## Change in volume per atom and distance to the site's neighbours in a set of point defects in crystals that contain nitrogen

This table reports calculated change in volume per atom and distance to the site's neighbours for 14 point defects in crystals that contain nitrogen. The calculations were made with PET-OMAD-S in UPET 0.3.1.

```
crystal     crystal structure                      defect  change in volume (%)  mean distance to neighbours (Å)
Ba6NO3F2                 C2/m  Cs-doped, cell of 36 atoms                  1.45                            3.027
Ti2CN                    Pmmn                      25% Pb                 32.42                            2.715
YScInN3                  Imm2   C-doped, cell of 30 atoms                  0.97                            2.338
AlGaPN                   Pmm2  Sn-doped, cell of 32 atoms                  1.83                            2.294
Sc3AlInN5                I4mm                       10% C                  1.60                            2.283
Sc4Al2InN7                R3m                     4.76% O                 -0.04                            2.258
NbWCN                    P3m1  Hf-doped, cell of 36 atoms                  0.83                            2.230
VN                  NiAs type                     5.56% S                  3.20                            2.227
ZrTi2N3                 P-3m1                      25% Nb                 -1.07                            2.221
W3Mo2N5                    Cm                    16.7% Ta                  0.59                            2.185
Hf3Ti2N5                 Immm                       20% C                  1.36                            2.173
GaInN2                    R3m                      25% Cd                 -0.05                            2.168
TiN                 rock salt                     3.7% Nb                  0.51                            2.149
AlIn5N6                  P3m1  Si-doped, cell of 36 atoms                 -2.94                            1.793
```

The distance to the site's neighbours ranges from 1.793 Å for Si-doped AlIn5N6 to 3.027 Å for Cs-doped Ba6NO3F2. As a tendency, the distance to the site's neighbours and the change in volume per atom rise together: the crystals whose distance to the site's neighbours is larger are mostly those whose change in volume per atom is larger. Compared with VN with 5.56% S, C-doped YScInN3 has a larger distance to the site's neighbours, 2.338 Å against 2.227 Å. Its change in volume per atom, however, is smaller: 0.97 % for C-doped YScInN3 and 3.20 % for VN with 5.56% S.